### Computed formation energy and minimum direct gap of crystals that contain osmium

The table lists the formation energy and minimum direct gap of 6 crystals that contain osmium, calculated with PBE in GPAW. Unlike the other columns, the mean atomic mass is not a result of the calculations but of the formula.

| crystal | formation energy (eV/atom) | minimum direct gap (eV) | mean atomic mass (u) |
|---|---|---|---|
| Na2OsO4 (P-62m) | −1.3776 | 0.3 | 43 |
| OsSi (P2_13) | −0.3317 | 0.6 | 109 |
| OsSnS (Pmn2_1) | −0.1501 | 0.9 | 114 |
| RuOsAs4 (P2/m) | −0.2921 | 0.8 | 98 |
| OsSnTe (Pmn2_1) | 0.0343 | 0.8 | 146 |
| OsSnSe (Pmn2_1) | −0.0568 | 0.8 | 129 |

Mean atomic mass and formation energy mostly rise together: a higher mean atomic mass usually means a higher formation energy. Counterexample: OsSi and RuOsAs4. Mean atomic mass: 109 u and 98 u. Formation energy: −0.3317 eV/atom and −0.2921 eV/atom. So OsSi has the higher mean atomic mass and yet the lower formation energy. In the series OsSnS −0.1501 eV/atom, OsSnSe −0.0568 eV/atom, OsSnTe 0.0343 eV/atom, one element moves down its group, and the formation energy rises at each step. Average formation energy of the 3 crystals that contain tin: −0.0575 eV/atom. Of the others: −0.6671 eV/atom.